## Elastic constant C44, elastic constant C12 and Debye temperature of crystals of space group Pm-3m, calculated

Scope: 9 crystals of space group Pm-3m. Quantities: elastic constant C44, elastic constant C12 and Debye temperature. All were calculated with SevenNet-0 in SevenNet.

| crystal | C44 (GPa) | C12 (GPa) | elastic Debye temperature (K) |
|---|---|---|---|
| Mg3ZnSe4 | 36.14 | 49 | 323.81 |
| Ca4Te3Se | 17.76 | 23 | 242.71 |
| Co3PbC | 31.60 | 126 | 264.20 |
| Mg3ZnO4 | 95.60 | 106 | 675.00 |
| Ca3PF3 | 25.20 | 28 | 440.09 |
| Ca3SnO | 34.47 | 37 | 334.36 |
| Mg3ZnS4 | 46.30 | 56 | 433.64 |
| Ca3SnS | 15.34 | 21 | 289.65 |
| Bi | 10.04 | 9 | 146.24 |

In most cases, a higher Debye temperature goes with a higher elastic constant C44. Ca3PF3 and Mg3ZnSe4 go against this. Ca3PF3 has the higher Debye temperature (440.09 K against 323.81 K), yet its elastic constant C44 is lower: 25.20 GPa against 36.14 GPa. The 3 crystals that contain zinc have a mean Debye temperature of 477.48 K. The others average 286.21 K. Mg3ZnO4 675.00 K, Mg3ZnS4 433.64 K, Mg3ZnSe4 323.81 K: one element steps down its group, and the Debye temperature goes down at every step.